### Results for films with (11-20) faces: mean nearest-neighbour distance, surface energy, density of states near the Fermi level and work function

The table below lists the mean nearest-neighbour distance, surface energy, density of states near the Fermi level and work function of 15 films with (11-20) faces, as they were calculated with PBEsol in the unnamed plane-wave code.

```
crystal           crystal structure    film  mean nearest-neighbour distance (Å)  surface energy (J/m²)  DOS within 0.2 eV of the Fermi level (states/eV per atom)  work function (eV)
Ni2AsP(11-20)                 P-6m2   8.7 Å                               2.2547                   1.19                                                       0.56                5.06
Ni2SbAs(11-20)                P-6m2   5.6 Å                               2.3931                   1.20                                                       0.69                4.73
Si3GeSnC3(11-20)                R3m   5.0 Å                               1.9255                   1.31                                                       0.28                4.58
FeCo2(11-20)                  P-6m2   4.9 Å                               2.3553                   2.72                                                       1.04                4.39
MoN(11-20)                 P6_3/mmc   7.1 Å                               2.0857                   2.70                                                       0.60                4.29
V6Mo(11-20)                     R-3  11.1 Å                               2.4724                   3.14                                                       1.47                4.20
TiTaC2(11-20)                  R-3m   9.3 Å                               2.1202                   3.92                                                       0.37                4.07
V3Al2WC2(11-20)                P3m1   7.3 Å                               2.1346                   3.11                                                       0.68                3.97
LaTiAl4(11-20)               P6/mmm   6.7 Å                               2.7376                   1.26                                                       0.69                3.95
ThLuAl6(11-20)                P-6m2   6.3 Å                               2.8025                   1.53                                                       0.80                3.87
HfTaNbC3(11-20)                P3m1   8.0 Å                               2.1465                   3.64                                                       0.36                3.80
TiV3Al2C2(11-20)               P3m1   7.3 Å                               2.1355                   3.02                                                       0.68                3.69
ZrMoN2(11-20)                 P-6m2   4.5 Å                               2.0392                   1.90                                                       0.63                3.55
LiTiO2(11-20)                  R-3m   5.8 Å                               1.9284                   1.78                                                       0.35                2.91
SrLa(11-20)                 WC type   5.8 Å                               3.4257                   0.58                                                       1.15                2.61
```

Across these crystals, the work function did not follow the surface energy in any recognisable way. Of all the crystals listed, Ni2AsP(11-20) had the largest work function and SrLa(11-20) the smallest.